Calculated electronic permittivity, minimum optical phonon frequency and volume per atom of crystals that contain sulfur

The data set covers 12 crystals that contain sulfur. For each of them the table gives the electronic permittivity, minimum optical phonon frequency and volume per atom, calculated with PBEsol in VASP.

| crystal | structure | electronic relative permittivity | min. optical phonon at Γ (cm⁻¹) | volume per atom (Å³) |
|---|---|---|---|---|
| B2CS | R3m | 8.25 | 276.40 | 8.93 |
| CaSO4 | I4_1/a | 3.01 | 143.62 | 11.29 |
| Lu2SO2 | P-3m1 | 5.42 | 102.51 | 15.13 |
| MgZn4S5 | I-4 | 5.61 | 93.50 | 19.88 |
| YPS4 | I-4 | 7.29 | 83.72 | 22.06 |
| BaSr2S3 | P-3m1 | 4.98 | 75.18 | 28.46 |
| AgCSN | R3m | 3.79 | 68.02 | 21.62 |
| Mg3Se2S | I-4m2 | 4.54 | 67.56 | 24.88 |
| Cu2SiS3 | Cmc2_1 | 8.98 | 66.38 | 17.09 |
| Cs2PtS2 | Immm | 6.04 | 47.88 | 27.96 |
| BeCd3SeS3 | R3m | 6.46 | 47.61 | 22.85 |
| LaTlS2 | R-3m | 7.27 | 45.81 | 28.01 |

I find the highest electronic permittivity for Cu2SiS3 (8.98) and the lowest electronic permittivity for CaSO4 (3.01). I could not find a clear link between the electronic permittivity and the minimum optical phonon frequency in these data.